The following table collects the density and Poisson's ratio for 9 crystals that contain nitrogen. Every entry comes from a calculation with SevenNet-0 in SevenNet.

| crystal | density (g/cm³) | Poisson's ratio |
|---|---|---|
| Y3In2N5 (Immm) | 6.64 | 0.2867 |
| TaNb5N6 (Imm2) | 9.12 | 0.2954 |
| ZrHfN2 (C2/m) | 10.31 | 0.3186 |
| Al2Ga4SbN5 (P3m1) | 5.25 | 0.3311 |
| Hf2GeN4 (Pm) | 7.72 | 0.3462 |
| Zr2Nb3N5 (C2/m) | 7.62 | 0.3674 |
| HfWN (P31m) | 15.12 | 0.3754 |
| Fe2Rh2N (P4/mmm) | 9.20 | 0.3976 |
| CrMoN2 (P3m1) | 7.51 | 0.4012 |

In this set of crystals, knowing the Poisson's ratio tells us little about the density. Reading down the Poisson's ratio column, CrMoN2 has the highest value at 0.4012, and Y3In2N5 has the lowest at 0.2867.